Point defects in crystals that contain nitrogen: calculated substitution energy and maximum atomic spin moment

Listed are 8 point defects in crystals that contain nitrogen with their substitution energy and maximum atomic spin moment, as calculated by PBE in the unnamed plane-wave code.

```
crystal   crystal structure                      defect  substitution energy (eV)  max. spin moment of an atom (μB)
GaN                wurtzite  Er-doped, cell of 36 atoms                    -0.674                              2.90
Ta4Co2N               Fd-3m  Cu-doped, cell of 28 atoms                     0.540                              0.79
CrN                  I4/mmm   S-doped, cell of 32 atoms                     1.988                              2.12
Sr6GaN5            P6_3/mcm   C-doped, cell of 24 atoms                     2.883                              0.36
ZrTi2N3              I4/mmm  Mn-doped, cell of 30 atoms                     3.017                              3.35
TiPN3                  Amm2   C-doped, cell of 30 atoms                     3.376                              0.24
Si2N2O               Cmc2_1  Ge-doped, cell of 40 atoms                     6.619                              0.20
AlGaB4N6                 Cm  Pb-doped, cell of 72 atoms                     9.943                              0.20
```

On the whole, the maximum atomic spin moment is smaller where the substitution energy is higher, although the tendency is not strict. An exception is seen for Mn-doped ZrTi2N3 and Cu-doped Ta4Co2N: Mn-doped ZrTi2N3 has the higher substitution energy of the two (3.017 eV against 0.540 eV), yet its maximum atomic spin moment is larger (3.35 μB against 0.79 μB). The defects are neutral, and their energies are given for atoms exchanged with the pure elements.